### The volume per atom, maximum zone-centre phonon frequency without LO shift and density of crystals of space group Cm

We calculated the volume per atom, maximum zone-centre phonon frequency without LO shift and density of 6 crystals of space group Cm with GFN1-xTB, using tblite, and collect the results here. The column with the mean atomic mass needs no calculation, since it follows from the formula.

| crystal | volume per atom (Å³) | max. phonon at Γ, no LO shift (cm⁻¹) | density (g/cm³) | mean atomic mass (u) |
|---|---|---|---|---|
| YGa5N6 | 12.7 | 594 | 5.66 | 43.46 |
| Ga3SbN4 | 13.2 | 600 | 6.08 | 48.37 |
| Al4GaAs5 | 22.1 | 350 | 4.15 | 55.23 |
| ScIn5N6 | 14.5 | 609 | 6.72 | 58.59 |
| AlGaInAs3 | 23.5 | 358 | 5.13 | 72.72 |
| Si5Sn2Pb | 25.8 | 437 | 4.72 | 73.13 |

The density is highest for ScIn5N6, with 6.72 g/cm³, and lowest for Al4GaAs5, with 4.15 g/cm³. Crystals with a higher density mostly have a higher maximum zone-centre phonon frequency without LO shift as well, though the trend is not strict.

Compare AlGaInAs3 and Si5Sn2Pb. The density is higher for AlGaInAs3 (5.13 g/cm³ against 4.72 g/cm³), but the maximum zone-centre phonon frequency without LO shift of AlGaInAs3 is lower (358 cm⁻¹ against 437 cm⁻¹), contrary to the trend. The 3 crystals that contain nitrogen have a mean density of 6.15 g/cm³, and the others one of 4.67 g/cm³.